The following table covers 19 crystals that contain tin and gives their formation energy, density and volume per atom as calculated with AM05 in SIESTA. We take the mean atomic mass from the formula. It is not a calculation result.

```
crystal                    mean atomic mass (u)  formation energy (eV/atom)  density (g/cm³)  volume per atom (Å³)
CuAgPdSn (Pmn2_1)                          99.1                     -0.1701            10.29                 15.99
HfSnPb2O6 (I4mm)                           80.8                     -1.9893             9.52                 14.09
SnPbO3 (cubic perovskite)                  74.8                     -1.2763             8.92                 13.92
Ba2Hf4SnPbO12 (Pmm2)                       75.3                     -3.1017             8.79                 14.23
AuHgSn8 (C222)                            134.7                     -0.0882             8.63                 25.91
Hg2SnTeS2 (Imm2)                          118.6                     -0.2538             8.23                 23.93
ZnSnPb6Te5Se3 (Amm2)                      143.9                     -0.3967             7.76                 30.79
SnPb2TeS2 (Imm2)                          120.8                     -0.4341             7.07                 28.39
GeSnN2 (I-42d)                             54.8                      0.2112             6.30                 14.46
Li2Sn5 (P4/mbm)                            86.8                     -0.2292             6.19                 23.28
VSnO4 (I4_1md)                             38.9                     -1.9939             5.80                 11.15
SrSn2PbSe6 (Imm2)                         100.6                     -0.6246             5.78                 28.88
Sr2TiSnO6 (Fm-3m)                          43.8                     -2.7606             5.69                 12.78
Zn3Sn2O5 (Imm2)                            51.4                     -1.3131             5.58                 15.30
GeSnC12 (R3m)                              24.0                      0.8581             5.08                  7.84
Si5Sn7 (Cm)                                80.9                      0.1345             4.72                 28.45
SiSn (R3m)                                 73.4                      0.1671             4.45                 27.36
Si10Ge5Sn (P1)                             47.7                      0.0422             3.60                 21.98
Si3SnO8 (P3m1)                             27.6                     -2.2143             2.29                 19.99
```

Crystals with a larger volume per atom mostly have a higher mean atomic mass as well. One exception is SiSn compared with CuAgPdSn. Its volume per atom is larger (27.36 Å³ against 15.99 Å³), while its mean atomic mass is lower (73.4 u against 99.1 u). Si10Ge5Sn also breaks the pattern. It has the larger volume per atom (21.98 Å³ against 14.09 Å³ for HfSnPb2O6), yet its mean atomic mass is lower (47.7 u against 80.8 u). The 3 crystals that contain tellurium have a mean volume per atom of 27.70 Å³, the others 18.48 Å³. ZnSnPb6Te5Se3 tops the table in volume per atom with 30.79 Å³. GeSnC12 sits at the bottom with 7.84 Å³.

Calculations like these leave open whether every listed crystal can be made, and some exist only on paper.